## Films that contain cadmium: electron affinity and ionisation energy

For 8 films that contain cadmium, the electron affinity and ionisation energy were computed at the PBEsol level with Quantum ESPRESSO 7.5. The table gives the results.

```
crystal            crystal structure                    film  electron affinity (eV)  ionisation energy (eV)
Li2CdSiO4(100)                  C2/m                  14.4 Å                    0.96                     2.7
CaCd2Sb2(0001)                     –  8 Å, Cd at the surface                    3.52                     4.2
CdSnTeSe(11-20)                  R3m                   8.5 Å                    3.92                     4.5
CdSiAs2(11-20)                   R3m                   8.2 Å                    4.59                     4.9
CdHg4Te4Se(11-20)                R3m                   6.8 Å                    4.21                     5.0
ZnCd4Te4Se(11-20)                R3m                   4.5 Å                    3.46                     5.4
CdHgS2(10-10)                 P6_3mc                   7.2 Å                    4.90                     5.7
Zn3CdO4(010)                      Cm                   8.3 Å                    4.94                     5.9
```

No crystal in the table exceeds the electron affinity of Zn3CdO4(010), and none falls below that of Li2CdSiO4(100). In most pairs of crystals, the one with the larger electron affinity also has the higher ionisation energy. An exception appears between CdSnTeSe(11-20) (electron affinity 3.92 eV, ionisation energy 4.5 eV) and ZnCd4Te4Se(11-20) (electron affinity 3.46 eV, ionisation energy 5.4 eV). The electron affinity is larger for CdSnTeSe(11-20), but its ionisation energy is lower.